**Table of minimum direct gaps for crystals that contain zinc**

10 crystals that contain zinc were calculated with PBEsol in GPAW 26.7.0. The table gives their minimum direct gaps. All geometries come from a prior relaxation with PBE. The column of mean atomic mass was taken from the formulas, not computed.

| crystal | structure | mean atomic mass (u) | minimum direct gap (eV) |
|---|---|---|---|
| MgZnW2O8 | P2 | 48.78 | 3.044 |
| TiZn2GeO6 | R3 | 34.73 | 2.701 |
| Mg2ZnO3 | P-6m2 | 27.00 | 2.249 |
| K2ZrZnO4 | F-43m | 37.35 | 2.070 |
| ZnS | NiAs type | 48.72 | 1.423 |
| MgZn3O4 | Pm | 35.56 | 1.161 |
| MgZn5O6 | P-3m1 | 37.27 | 1.053 |
| Zn4S3O | P-43m | 46.71 | 0.927 |
| ZnSiS3 | R3c | 37.93 | 0.409 |
| Zn3CdO4 | Cm | 46.57 | 0.221 |

Of all entries, MgZnW2O8 reaches the largest minimum direct gap (3.044 eV), while Zn3CdO4 has the smallest (0.221 eV). Mean atomic mass and minimum direct gap look unrelated across these entries.